## Values of formation energy, mean nearest-neighbour distance, maximum atomic spin moment and density for a set of crystals of space group R3m that contain oxygen

This table lists the formation energy, mean nearest-neighbour distance, maximum atomic spin moment and density of 13 crystals of space group R3m that contain oxygen. All values were calculated with PBEsol in VASP 6.6.1.

| crystal | formation energy (eV/atom) | mean nearest-neighbour distance (Å) | max. spin moment of an atom (μB) | density (g/cm³) |
|---|---|---|---|---|
| LaZnFeO4 | -2.05 | 1.95 | 3.3 | 5.72 |
| FePO3 | -1.42 | 1.71 | 3.7 | 3.57 |
| MnBiO3 | -1.48 | 2.00 | 3.6 | 8.41 |
| NaLiTa3MnO8 | -2.32 | 2.02 | 4.0 | 7.50 |
| MgAl3GaCuO8 | -2.51 | 1.93 | 0.6 | 4.48 |
| AlInCu3O6 | -1.29 | 1.94 | 0.6 | 5.77 |
| ScFeSb2O6 | -1.84 | 1.98 | 4.0 | 5.31 |
| MgCo4O8 | -1.26 | 1.85 | 2.7 | 4.99 |
| Fe2BiPO6 | -1.29 | 1.81 | 3.4 | 6.20 |
| InFeO3 | -1.12 | 1.95 | 2.4 | 6.79 |
| LiMg2Co3O8 | -1.72 | 1.89 | 0.5 | 4.50 |
| VBiO3 | -1.77 | 2.00 | 1.7 | 8.35 |
| MnInO3 | -1.67 | 1.98 | 3.4 | 6.29 |

- In this set, NaLiTa3MnO8 has the largest mean nearest-neighbour distance: 2.02 Å. FePO3 lies at the other end, with 1.71 Å.
- There is a trend here. As the mean nearest-neighbour distance goes up, the density tends to go up too. Expect some exceptions.
- Here is a case that breaks the rule. MgAl3GaCuO8 has a mean nearest-neighbour distance of 1.93 Å, Fe2BiPO6 one of 1.81 Å. So the mean nearest-neighbour distance is larger for MgAl3GaCuO8. Its density is 4.48 g/cm³, though, and that is lower than 6.20 g/cm³ for Fe2BiPO6.